For 11 films with (110) faces, density of states near the Fermi level and work function were calculated with PBEsol using CP2K 2026.2 and are tabulated below. The crystal structures had been relaxed with PBE before these calculations.

```
crystal       crystal structure                     film  DOS within 0.2 eV of the Fermi level (states/eV per atom)  work function (eV)
IrRu(110)                P4/mmm                    7.7 Å                                                      1.272                5.51
Au(110)                     fcc                   13.2 Å                                                      0.326                5.21
AlNiCu(110)                Imm2                   10.5 Å                                                      0.493                5.01
ZnAgPt2(110)             P4/mmm                    8.1 Å                                                      0.478                5.01
AlNi(110)             CsCl type                    8.2 Å                                                      0.513                4.98
AlRu(110)                     –  11 Å, Al at the surface                                                      0.985                4.93
AlPt(110)                P4/mmm                   11.4 Å                                                      0.288                4.93
TaB(110)                      –  11 Å, Ta at the surface                                                      0.541                4.49
Mn2ZnNi(110)             P4/mmm                    4.1 Å                                                      0.627                4.14
HfN(110)              rock salt                   12.8 Å                                                      0.485                3.73
TiN(110)              rock salt                   10.5 Å                                                      0.458                3.20
```

- The highest density of states near the Fermi level belongs to IrRu(110), at 1.272 states/eV per atom. The lowest density of states near the Fermi level belongs to AlPt(110), at 0.288 states/eV per atom.
- Across the table, density of states near the Fermi level and work function vary without a clear relation.
- ZnAgPt2(110) and HfN(110) have nearly the same density of states near the Fermi level (0.478 states/eV per atom and 0.485 states/eV per atom) but a clearly different work function (5.01 eV and 3.73 eV).